## Computed Poisson's ratio and minimum direct gap for crystals of space group P6_3mc

For 7 crystals of space group P6_3mc, the table lists the Poisson's ratio and minimum direct gap as computed with PBE. I ran all calculations in GPAW 26.7.0.

| crystal | Poisson's ratio | minimum direct gap (eV) |
|---|---|---|
| NaSnP | 0.251 | 1.0 |
| NbAlC2 | 0.323 | 1.2 |
| TaGaC2 | 0.325 | 1.1 |
| NbGaC2 | 0.332 | 1.0 |
| ZnHgS2 | 0.334 | 0.4 |
| VGaC2 | 0.340 | 0.8 |
| NbTlC2 | 0.350 | 0.5 |

Across the table, the minimum direct gap and the Poisson's ratio broadly move in opposite directions. Compare TaGaC2 and NaSnP. The minimum direct gap of TaGaC2 is larger (1.1 eV against 1.0 eV), but its Poisson's ratio is higher (0.325 against 0.251), contrary to the tendency. At the upper end of the Poisson's ratio values lies NbTlC2 with 0.350. At the lower end lies NaSnP with 0.251. The Poisson's ratio decreases monotonically in the series VGaC2 0.340, NbGaC2 0.332, TaGaC2 0.325.